For 7 crystals that contain arsenic, estimated Vickers hardness and Debye temperature were calculated with PBEsol in the unnamed code and are given in the table.

| crystal | structure | estimated Vickers hardness (GPa) | elastic Debye temperature (K) |
|---|---|---|---|
| Al2GaB3As6 | P3m1 | 9 | 440.4 |
| Al4SbAsP2 | Cm | 6 | 399.9 |
| Al5InAs6 | Pmm2 | 6 | 347.8 |
| Al5Sb2As3 | Imm2 | 5 | 333.4 |
| GaIn4As2P3 | Imm2 | 5 | 285.4 |
| Al3In3Sb2As3P | P31m | 4 | 274.0 |
| Ga3In3Sb2As4 | Cm | 4 | 248.7 |

Where the Debye temperature was higher, the estimated Vickers hardness was mostly higher too. At the top of the range in Debye temperature stood Al2GaB3As6 with 440.4 K, and at the bottom Ga3In3Sb2As4 with 248.7 K. Averaged over the 4 crystals that contain indium, the Debye temperature was 289.0 K. For the rest it was 391.2 K.